The calculations cover 8 crystals that contain chromium. They were run with PET-OMat-S in UPET. The table collects the resulting Young's modulus and maximum zone-centre phonon frequency without LO shift. Mean atomic mass needs no calculation of the crystal. The formula fixes it.

```
crystal            mean atomic mass (u)  Young's modulus (GPa)  max. phonon at Γ, no LO shift (cm⁻¹)
CrMoB8 (C2/m)                      23.4                  529.4                                 865.4
NbCr4C5 (R-3m)                     36.1                  350.5                                 645.5
CrW4 (R-3m)                       157.5                  329.9                                 252.7
NbCrC (P2/m)                       52.3                  276.9                                 719.2
CrFeCo2P2 (P-62m)                  47.9                  270.6                                 439.1
TiCrN (Cmmm)                       38.0                  236.9                                 655.6
CrFe10W (Cm)                       66.2                  229.7                                 308.3
TaCrN2 (P3m1)                      65.2                  121.5                                 570.4
```

CrMoB8 has the highest maximum zone-centre phonon frequency without LO shift here, 865.4 cm⁻¹. CrW4 has the lowest, 252.7 cm⁻¹. The mean atomic mass and the maximum zone-centre phonon frequency without LO shift tend to move in opposite directions. A higher mean atomic mass mostly comes with a lower maximum zone-centre phonon frequency without LO shift. Compare NbCrC with NbCr4C5. The mean atomic mass of NbCrC is higher, 52.3 u against 36.1 u. But the maximum zone-centre phonon frequency without LO shift of NbCrC is higher, 719.2 cm⁻¹ against 645.5 cm⁻¹. Compare CrFe10W with TaCrN2. The mean atomic mass is almost equal, 66.2 u against 65.2 u. The maximum zone-centre phonon frequency without LO shift, however, is 308.3 cm⁻¹ against 570.4 cm⁻¹.